## Calculated defect formation energy and maximum atomic spin moment for point defects in crystals that contain zirconium

Here are 7 point defects in crystals that contain zirconium. For each I give the defect formation energy and maximum atomic spin moment as I calculated them at the PBEsol level with the unnamed plane-wave code.

\begin{tabular}{lrrrr}
\hline
crystal & crystal structure & defect & defect formation energy (eV) & max. spin moment of an atom (μB) \\
\hline
ZrHfSO3 & Pmm2 & Zr interstitial, cell of 25 atoms & 0.238 & 0.01 \\
ZrTiCoSi2 & I-4m2 & Si-on-Ti antisite, cell of 25 atoms & 0.781 & 0.73 \\
ZrVSe4 & Pc & Se vacancy (site 1 of 4), cell of 23 atoms & 1.659 & 1.55 \\
Sr2ZrRuO6 & I4/m & Sr vacancy, cell of 29 atoms & 5.874 & 1.30 \\
ZrTi3O8 & P2 & Ti vacancy (site 1 of 3), cell of 23 atoms & 15.741 & 0.64 \\
Zr3GeO8 & Cmmm & Zr vacancy (site 1 of 2), cell of 23 atoms & 15.995 & 0.84 \\
ZrHf2TiO8 & Pm & Hf vacancy (site 1 of 2), cell of 23 atoms & 16.442 & 0.70 \\
\hline
\end{tabular}

In this table, defect formation energy does not follow maximum atomic spin moment in any consistent direction. The spread in defect formation energy is set by the Hf vacancy in ZrHf2TiO8, at 16.442 eV, and the Zr interstitial in ZrHfSO3, at 0.238 eV.